Crystals that contain vanadium and their formation energy, mean nearest-neighbour distance, Fermi velocity and density

For 10 crystals that contain vanadium, we calculated the formation energy, mean nearest-neighbour distance, Fermi velocity and density with OFR2 as implemented in VASP 6.6.1.

| crystal | structure | formation energy (eV/atom) | mean nearest-neighbour distance (Å) | mean Fermi velocity (×10⁵ m/s) | density (g/cm³) |
|---|---|---|---|---|---|
| VCu | CsCl type | 0.283 | 2.5314 | 2.1 | 7.6 |
| V2Ga | I4/mmm | -0.227 | 2.5591 | 2.7 | 7.0 |
| V2Al | I4/mmm | -0.206 | 2.5558 | 2.8 | 5.1 |
| VRu | CsCl type | -0.242 | 2.5786 | 3.0 | 9.6 |
| VAu3 | Cu3Au type | 0.064 | 2.8700 | 3.1 | 15.9 |
| VRh | CsCl type | -0.207 | 2.6117 | 3.2 | 9.3 |
| V2Sn | I4/mmm | -0.088 | 2.6323 | 3.2 | 7.9 |
| V2In | I4/mmm | 0.002 | 2.6164 | 3.6 | 7.7 |
| VRu3 | Cu3Au type | -0.080 | 2.6629 | 4.4 | 11.0 |
| VRh3 | Cu3Au type | -0.397 | 2.6601 | 5.0 | 11.2 |

The Fermi velocity is highest for VRh3 and lowest for VCu. Crystals with a higher Fermi velocity tend to have a larger mean nearest-neighbour distance as well. V2In and VAu3 run against this tendency. V2In has the higher Fermi velocity of the two (3.6 ×10⁵ m/s against 3.1 ×10⁵ m/s), yet its mean nearest-neighbour distance is smaller (2.6164 Å against 2.8700 Å). The series V2Al 2.8 ×10⁵ m/s, V2Ga 2.7 ×10⁵ m/s, V2In 3.6 ×10⁵ m/s replaces one element by the next one down its group. The Fermi velocity does not follow this order in a single direction.